The table below lists the mean nearest-neighbour distance and work function of 9 films with (001) faces that contain phosphorus, all of which were calculated with PBE in VASP.

```
crystal	crystal structure	film	mean nearest-neighbour distance (Å)	work function (eV)
InP(001)	–	14 Å, In at the surface	2.734	4.603
In3B2P5(001)	–	14 Å, B at the surface	2.339	5.838
Lu2BiP(001)	–	12 Å, P at the surface	2.830	3.601
In5As3P2(001)	–	14 Å, P at the surface	2.765	4.513
CuP2(001)	P2_1/c	10.5 Å	2.226	5.244
Sr3La3P2I10(001)	–	9 Å, P at the surface	3.077	4.289
LaP(001)	rock salt	15.1 Å	2.967	3.721
Ga2In3P5(001)	–	14 Å, Ga at the surface	2.616	4.984
K2InCuP2(001)	–	7 Å, K at the surface	2.803	1.559
```

The work function spans a range from 1.559 eV for K2InCuP2(001) up to 5.838 eV for In3B2P5(001). On the whole, the work function is smaller where the mean nearest-neighbour distance is larger, even if not every pair of crystals follows this pattern. Not all crystals follow the trend, as Sr3La3P2I10(001) and K2InCuP2(001) show. The mean nearest-neighbour distance is larger for Sr3La3P2I10(001) (3.077 Å versus 2.803 Å), but the work function of Sr3La3P2I10(001), 4.289 eV, is larger than that of K2InCuP2(001), 1.559 eV. For Lu2BiP(001) the mean nearest-neighbour distance is 2.830 Å and for K2InCuP2(001) it is 2.803 Å, so the two hardly differ, yet the work function amounts to 3.601 eV in the first case and 1.559 eV in the second.